## Computed electron affinity, band gap, mean nearest-neighbour distance and surface energy of films that contain gallium

The table below lists the electron affinity, band gap, mean nearest-neighbour distance and surface energy of 13 films that contain gallium, all calculated with r2SCAN in VASP 6.6.1.

```
crystal           crystal structure    film  electron affinity (eV)  band gap (eV)  mean nearest-neighbour distance (Å)  surface energy (J/m²)
GaIn2Sb3(010)                  Imm2  20.3 Å                    4.16           0.45                                2.727                   0.48
GaInSb2(11-20)                  R3m   8.9 Å                    3.92           0.87                                2.697                   0.45
Ga2InSb3(010)                  Imm2  20.2 Å                    4.01           0.66                                2.678                   0.53
Al5GaSb6(010)                    Cm   6.6 Å                    4.78           0.28                                2.666                   0.69
AlGa2Sb2As(100)                Imm2   4.3 Å                    4.04           1.07                                2.512                   0.52
AlGa2SbAs2(100)               I-4m2   8.2 Å                    3.97           1.02                                2.475                   0.67
Ga3AlAs4(11-20)                P3m1   6.0 Å                    4.44           1.18                                2.431                   0.72
AlGaIn3P5(11-20)                R3m   8.1 Å                    3.92           1.69                                2.412                   0.74
AlGa2As2P(010)                 Imm2  11.9 Å                    4.17           1.25                                2.384                   0.70
Ga2AsP(11-20)                   R3m   7.8 Å                    4.00           1.40                                2.358                   0.78
AlGa4P5(11-20)                  R3m   3.8 Å                    3.67           2.26                                2.278                   0.74
GaInAsN(11-20)                  R3m   7.2 Å                    4.47           0.35                                2.145                  -0.10
LiGaO2(010)                  Pna2_1   9.6 Å                    3.38           3.36                                1.840                   1.48
```

Crystals with a larger band gap mostly have a higher surface energy as well, although the trend is not strict. GaInSb2(11-20) and Al5GaSb6(010) break the pattern: GaInSb2(11-20) has the larger band gap of the two (0.87 eV versus 0.28 eV), and still its surface energy (0.45 J/m²) is lower than that of Al5GaSb6(010) (0.69 J/m²).

Taken as a group, the 5 crystals that contain indium have a mean surface energy of 0.42 J/m², the others one of 0.79 J/m². LiGaO2(010) shows the highest surface energy in this set, 1.48 J/m², and GaInAsN(11-20) the lowest, -0.10 J/m².